The following table summarises the gap between filled and empty levels and maximum atomic spin moment obtained so far for 6 point defects in crystals that contain gallium. Every value comes from a calculation with revPBE, run in SIESTA 5.4.2. We took the crystal structures as relaxed earlier with PBEsol.

| crystal | crystal structure | defect | gap between filled and empty levels (eV) | max. spin moment of an atom (μB) |
|---|---|---|---|---|
| Al5GaN6 | P31m | 5.56% C | 0.000 | 0.5 |
| GaAl3N4 | P3m1 | Fe-doped, cell of 32 atoms | 0.782 | 3.9 |
| Al2GaInO6 | R3 | In vacancy, cell of 39 atoms | 0.016 | 0.5 |
| GaIn3O6 | R3 | In vacancy (site 1 of 3), cell of 39 atoms | 0.000 | 0.5 |
| AlGaCu2O4 | P-3m1 | Cd-doped, cell of 32 atoms | 0.000 | 0.1 |
| GaInO3 | R32 | 8.33% N | 0.029 | 0.7 |

The table suggests that a larger maximum atomic spin moment goes, more often than not, with a larger gap between filled and empty levels.